Maximum zone-centre phonon frequency without LO shift, Fermi velocity, transverse speed of sound and longitudinal speed of sound of crystals of three elements

Calculations with PBE in VASP 6.6.1 gave maximum zone-centre phonon frequency without LO shift, Fermi velocity, transverse speed of sound and longitudinal speed of sound for 8 crystals of three elements, as tabulated below.

\begin{tabular}{lrrrrr}
\hline
crystal & structure & max. phonon at Γ, no LO shift (cm⁻¹) & mean Fermi velocity (×10⁵ m/s) & transverse speed of sound (km/s) & longitudinal speed of sound (km/s) \\
\hline
Ni2CN & P4/mmm & 228.5 & 3.4 & 2.98 & 6.88 \\
Ti2AlGa & Cmmm & 332.2 & 3.2 & 3.76 & 6.49 \\
AlNiCu2 & P3m1 & 337.8 & 5.0 & 2.76 & 5.39 \\
MnCoPd2 & Pmmm & 218.8 & 3.0 & 2.67 & 5.05 \\
TiTaMo2 & Heusler & 257.1 & 4.9 & 2.06 & 4.94 \\
TiTaMo2 & P4/mmm & 271.8 & 4.4 & 1.80 & 4.77 \\
NaScPd2 & P4/mmm & 228.8 & 5.5 & 1.91 & 3.61 \\
NaLiHg & P-6m2 & 248.5 & 7.0 & 1.21 & 2.34 \\
\hline
\end{tabular}

Fermi velocity is highest for NaLiHg (7.0 ×10⁵ m/s) and lowest for MnCoPd2 (3.0 ×10⁵ m/s). Crystals with a higher longitudinal speed of sound mostly have a lower Fermi velocity. Ni2CN and MnCoPd2 run against this tendency. Ni2CN has the higher longitudinal speed of sound, 6.88 km/s against 5.05 km/s, yet its Fermi velocity is higher: 3.4 ×10⁵ m/s against 3.0 ×10⁵ m/s.